Each row below is one of 18 films with (001) faces that contain oxygen, with its mean nearest-neighbour distance and surface energy as calculated by SevenNet using SevenNet-0.

| crystal | crystal structure | film | mean nearest-neighbour distance (Å) | surface energy (J/m²) |
|---|---|---|---|---|
| ZnSb2O6(001) | P4_2/mnm | 14.0 Å | 1.9842 | 1.7 |
| MgSiO3(001) | C2/c | 7.4 Å | 1.6948 | 1.4 |
| ZrHfO4(001) | P2_1/c | 10.7 Å | 2.0249 | 1.2 |
| AlGaO3(001) | C2/m | 11.1 Å | 1.8027 | 1.1 |
| HfTiO4(001) | P2/c | 10.1 Å | 1.9447 | 1.1 |
| NiWO4(001) | P2/c | 9.9 Å | 1.8878 | 1.0 |
| CdSnO3(001) | Pnma | 5.6 Å | 2.0846 | 1.0 |
| ZrSeO(001) | P2_13 | 5.8 Å | 2.1775 | 0.9 |
| Hf3SnO8(001) | Immm | 6.8 Å | 2.0001 | 0.9 |
| HfO2(001) | Pnma | 9.8 Å | 2.0580 | 0.8 |
| LaTaO4(001) | P2_1/c | 11.5 Å | 1.9996 | 0.8 |
| NaTmO2(001) | I4_1/amd | 7.7 Å | 2.2193 | 0.8 |
| In2O3(001) | C2/m | 19.8 Å | 2.1409 | 0.7 |
| LaNbO4(001) | I4_1/a | 5.7 Å | 1.9657 | 0.6 |
| ZnO(001) | rock salt | 4.3 Å | 2.1369 | 0.6 |
| BiAsO4(001) | I4_1/a | 8.9 Å | 1.8460 | 0.4 |
| Ba2CuP2O8(001) | C2/m | 19.8 Å | 1.7547 | 0.3 |
| CsClO4(001) | F-43m | 4.0 Å | 1.7848 | 0.1 |

The mean nearest-neighbour distance does not follow the surface energy in any obvious pattern within this set. At the upper end of the mean nearest-neighbour distance range is NaTmO2(001), with 2.2193 Å. At the lower end is MgSiO3(001), with 1.6948 Å.